Below are ionisation energy, minimum direct gap and surface energy of 11 films that contain lithium. All values come from PBEsol calculations in Quantum ESPRESSO.

```
crystal,crystal structure,film,ionisation energy (eV),minimum direct gap (eV),surface energy (J/m²)
LiSnSb(100),Cmc2_1,6.4 Å,3.97,0.518,0.42
Li2SnN2(10-11),P-3m1,5.0 Å,3.14,1.140,1.00
LiInO2(001),I4_1/amd,7.0 Å,5.36,1.528,0.91
Rb2LiRhCl6(10-10),P-3m1,6.0 Å,5.17,1.669,0.12
BaLiTeF(100),P4/nmm,4.5 Å,4.83,2.214,0.52
Li2SnO3(100),Cmc2_1,10.1 Å,6.20,2.325,0.59
Li3Al2GaO6(100),C2/m,13.0 Å,5.05,2.479,2.10
LiAg2BrCl2(11-20),P3m1,3.8 Å,6.26,2.599,0.13
LiScO2(001),P4_12_12,9.9 Å,5.06,3.495,1.26
LiBr(001),rock salt,13.5 Å,6.58,4.939,0.15
LiCl(001),rock salt,10.1 Å,7.07,5.960,0.17
```

The ionisation energy is highest for LiCl(001), at 7.07 eV, and lowest for Li2SnN2(10-11), at 3.14 eV. The ionisation energy and the minimum direct gap largely follow each other: a higher ionisation energy usually comes with a larger minimum direct gap. One exception is LiInO2(001) compared with Li3Al2GaO6(100): its ionisation energy is higher (5.36 eV against 5.05 eV), but its minimum direct gap is smaller (1.528 eV against 2.479 eV). Averaged over the 3 crystals that contain tin, the ionisation energy is 4.44 eV. For the rest it is 5.67 eV.